# Reading a table of crystals that contain strontium: elastic constant C44 and band gap

Consider the following 7 crystals that contain strontium. Their elastic constant C44 and band gap were calculated using VASP at the PBEsol level, and the results are given in the table.

| crystal | C44 (GPa) | band gap (eV) |
|---|---|---|
| SrGaGeH (P3m1) | 42 | 0.4 |
| SrHfS3 (P3m1) | 41 | 1.2 |
| Sr3SiO (Pm-3m) | 39 | 0.0 |
| SrSn2 (P6/mmm) | 17 | 0.0 |
| SrZnNF (P4/nmm) | 14 | 1.3 |
| CsSrF3 (cubic perovskite) | 13 | 6.3 |
| BaSrSn (half-Heusler) | 9 | 0.2 |

The elastic constant C44 does not follow the band gap in any obvious way here.